Table of bulk modulus and Young's modulus for crystals that contain molybdenum

This table holds 10 crystals that contain molybdenum. For each one it gives the bulk modulus and Young's modulus, as calculated with PET-OMat-S in UPET 0.3.1.

```
crystal,bulk modulus (GPa),Young's modulus (GPa)
Hg6Mo (Fm-3m),75.3,71.50
WMoTeO9 (P2/m),152.1,257.25
HfTi2MoO8 (P2),175.6,128.85
WMoSi4 (C2/m),208.5,382.86
NbCoRuMo (Pmmm),229.7,190.53
TaAlW2Mo4 (R-3m),230.3,227.39
Ta2W2Mo3 (C2/m),247.3,253.89
Zr2NbMoB8 (Pmmm),253.3,474.45
TaW4Mo3 (Cmmm),263.9,305.17
Nb7MoN8 (Pmm2),326.4,448.79
```

- The Young's modulus ranges from 71.50 GPa for Hg6Mo to 474.45 GPa for Zr2NbMoB8.
- As a rule, the Young's modulus is higher where the bulk modulus is higher. The rule does not always hold.
- WMoTeO9 and NbCoRuMo are a counterexample. With 229.7 GPa against 152.1 GPa, NbCoRuMo has the higher bulk modulus. But its Young's modulus is lower: 190.53 GPa, against 257.25 GPa for WMoTeO9.
- Group the crystals that contain niobium. There are 3 of them, with a mean Young's modulus of 371.26 GPa. The others average 232.42 GPa.

The calculations say nothing about whether each crystal can be made. Some of them exist only on paper.